Crystals that contain germanium: band gap, minimum optical phonon frequency, density and maximum zone-centre phonon frequency without LO shift

The band gap, minimum optical phonon frequency, density and maximum zone-centre phonon frequency without LO shift given here for 11 crystals that contain germanium are computed values. They come from r2SCAN calculations carried out with the unnamed code.

```
crystal,structure,band gap (eV),min. optical phonon at Γ (cm⁻¹),density (g/cm³),"max. phonon at Γ, no LO shift (cm⁻¹)"
TiGe3,I4/mmm,0.000,25.5,6.53,214
SrCuGe3,I4mm,0.000,98.1,6.15,219
LaIrGe3,I4mm,0.000,92.9,9.12,252
CdCu2GeSe4,I-42m,0.156,46.8,5.65,264
Ge3Sn,P3m1,0.000,47.7,5.41,271
Al2GeSe,I-42d,1.549,93.8,3.60,395
Si6GeSn,P-42m,0.325,88.9,3.38,474
Ba2GeO4,I4/mmm,3.128,104.2,6.57,535
Ge3Sn3N8,P-6,1.172,-58.3,5.69,870
Ge3SnO8,Pmmm,1.952,112.2,6.41,872
TiGeO4,P6_3mc,4.852,-56.5,2.27,1053
```

Averaged over the 3 crystals that contain oxygen, the band gap is 3.311 eV. Averaged over the rest, it is 0.400 eV. In this table, maximum zone-centre phonon frequency without LO shift and band gap mostly rise together. A few crystals may depart from this. Compare Ge3Sn with CdCu2GeSe4. The maximum zone-centre phonon frequency without LO shift is 271 cm⁻¹ for Ge3Sn and 264 cm⁻¹ for CdCu2GeSe4. The band gap, however, is 0.000 eV for Ge3Sn and 0.156 eV for CdCu2GeSe4, so that of Ge3Sn is smaller. Some phonon frequencies in the table may be negative. These are imaginary frequencies. Their presence means the structure cannot be stable in the form shown.